### Computed density, Fermi velocity and volume per atom for crystals that contain iron

For 14 crystals that contain iron, the density, Fermi velocity and volume per atom given in the table were obtained from LAK calculations performed with VASP.

```
crystal     structure  density (g/cm³)  mean Fermi velocity (×10⁵ m/s)  volume per atom (Å³)
Fe2PtSn         F-43m           11.285                           5.922                  15.7
FePd3      Cu3Au type           10.062                           4.227                  15.5
FePt3      Cu3Au type           17.352                           5.267                  15.3
Fe2IrSn         F-43m           11.543                           4.509                  15.2
Fe2RuSn         F-43m            9.083                           3.883                  15.2
Fe2Ni    antifluorite            6.490                           4.081                  14.5
Fe2NiSn         F-43m            8.447                           5.189                  14.2
TiFe        CsCl type            6.468                           5.199                  13.3
FeNi2Pt          C2/m           11.761                           2.838                  13.0
FeSi2          P4/mmm            5.015                           2.726                  12.4
FeNi        CsCl type            7.848                           2.701                  12.1
FeCo3      Cu3Au type            8.199                           4.472                  11.8
FeNi3      Cu3Au type            8.391                           3.890                  11.5
FeCo          WC type            9.206                           2.504                  10.4
```

The volume per atom and the Fermi velocity tend to increase together, so that crystals whose volume per atom is larger mostly show a higher Fermi velocity. For FePd3 and TiFe the tendency does not hold. With 15.5 Å³, the volume per atom of FePd3 is larger than the 13.3 Å³ of TiFe, yet its Fermi velocity, 4.227 ×10⁵ m/s, is lower than 5.199 ×10⁵ m/s. Averaged over the 4 crystals that contain tin, the Fermi velocity is 4.876 ×10⁵ m/s, compared with 3.791 ×10⁵ m/s for the others.